## Calculated density, maximum zone-centre phonon frequency without LO shift and minimum optical phonon frequency for crystals that contain magnesium

For 17 crystals that contain magnesium, the table gives the density, maximum zone-centre phonon frequency without LO shift and minimum optical phonon frequency as calculated with PBEsol. The calculations were run in VASP 6.6.1.

| crystal | structure | density (g/cm³) | max. phonon at Γ, no LO shift (cm⁻¹) | min. optical phonon at Γ (cm⁻¹) |
|---|---|---|---|---|
| Mg2SiSnN4 | I-4 | 4.28 | 767.4 | 225.7 |
| MgSnO3 | R3c | 5.67 | 667.0 | 187.6 |
| Mg3ZnO4 | Pm-3m | 4.44 | 516.6 | 182.2 |
| Mg5ZnO6 | C2/m | 4.16 | 627.6 | 138.9 |
| MgSi2 | CdI2 type | 2.34 | 437.7 | 130.3 |
| MgAl4 | P-1 | 2.54 | 305.4 | 126.9 |
| MgZn2O3 | P-3m1 | 5.85 | 560.0 | 119.7 |
| LiMgAs | Pnma | 3.00 | 397.4 | 93.4 |
| MgTiSb2S6 | R3 | 3.91 | 339.4 | 64.7 |
| Mg3CdSe3S | R3m | 3.67 | 315.1 | 58.7 |
| MgZnCd2S4 | Cm | 4.03 | 348.6 | 48.2 |
| Mg3ZnTeSe2S | Amm2 | 3.66 | 319.8 | 40.1 |
| Mg3Zn2CdTe6 | P31m | 4.73 | 257.4 | 34.0 |
| Mg2AlAuTe4 | I-42m | 5.19 | 302.8 | 27.7 |
| MgZnTe2 | P6_3mc | 4.67 | 287.8 | 22.7 |
| Mg2TiGeO6 | C2/m | 4.68 | 709.2 | -90.7 |
| MgZnAsF | P-6m2 | 4.10 | 321.0 | -130.7 |

In this table, the density and the maximum zone-centre phonon frequency without LO shift are not related in any clear way. Mg5ZnO6 and MgZnAsF have nearly the same density (4.16 g/cm³ and 4.10 g/cm³), but clearly different maximum zone-centre phonon frequencies without LO shift: 627.6 cm⁻¹ against 321.0 cm⁻¹.

The table lists imaginary phonon frequencies as negative numbers. Any such entry shows that the crystal is not stable in the structure used.